Calculated elastic constant C13 and density of states near the Fermi level for crystals that contain yttrium

We calculated elastic constant C13 and density of states near the Fermi level for 10 crystals that contain yttrium with PBE in the unnamed code, and the results are collected in the table below.

```
crystal            C13 (GPa)  DOS within 0.2 eV of the Fermi level (states/eV per atom)
LiY6Sc (P-6m2)         19.93                                                       1.84
YScSn (I4/mmm)         33.38                                                       1.30
LiY6In (P-6m2)         22.52                                                       1.46
YNbBe2Si2 (P-3m1)      66.68                                                       0.21
Y2InSn5 (I4/mmm)       49.90                                                       0.50
CaLiY6 (P-6m2)         16.13                                                       2.05
YScPb (I4/mmm)         30.74                                                       1.33
YScSi (I4/mmm)         37.33                                                       1.27
Y2InPb5 (I4/mmm)       44.19                                                       0.57
YScGe (I4/mmm)         34.82                                                       1.25
```

Sorting by density of states near the Fermi level mostly sorts by elastic constant C13 in reverse: crystals with a higher density of states near the Fermi level generally show a lower elastic constant C13. YScSi and YScGe are a case where it does not hold. YScSi has 1.27 states/eV per atom for density of states near the Fermi level and YScGe has 1.25 states/eV per atom, yet the elastic constant C13 of YScSi is higher, at 37.33 GPa against 34.82 GPa. Crystals that contain lithium (3 of them) average 19.53 GPa in elastic constant C13, compared with 42.43 GPa for the remainder. For elastic constant C13, the range runs from 16.13 GPa for CaLiY6 up to 66.68 GPa for YNbBe2Si2.